This table brings together the band gap and mean nearest-neighbour distance of 6 crystals that contain sodium. The numbers come from calculations with RPBE in SIESTA 5.4.2.

```
crystal,band gap (eV),mean nearest-neighbour distance (Å)
KNaNb2O6 (R3),2.449,2.0556
NaCaF3 (cubic perovskite),5.091,2.4252
Na2LiSc3S6 (P2/m),0.165,2.5739
KNaAu2 (P4/mmm),0.000,3.2458
NaCuO (I4/mmm),1.177,2.0664
Na3Li3As2 (P3m1),0.601,2.8198
```

On the whole, the band gap and the mean nearest-neighbour distance run against each other: where the band gap is larger, the mean nearest-neighbour distance tends to be smaller. Not every crystal fits, though. NaCaF3 has a band gap of 5.091 eV against 2.449 eV for KNaNb2O6, but its mean nearest-neighbour distance, at 2.4252 Å, is larger than the 2.0556 Å of KNaNb2O6. NaCaF3 stands out with the largest band gap in the table (5.091 eV), and KNaAu2 has the smallest band gap (0.000 eV).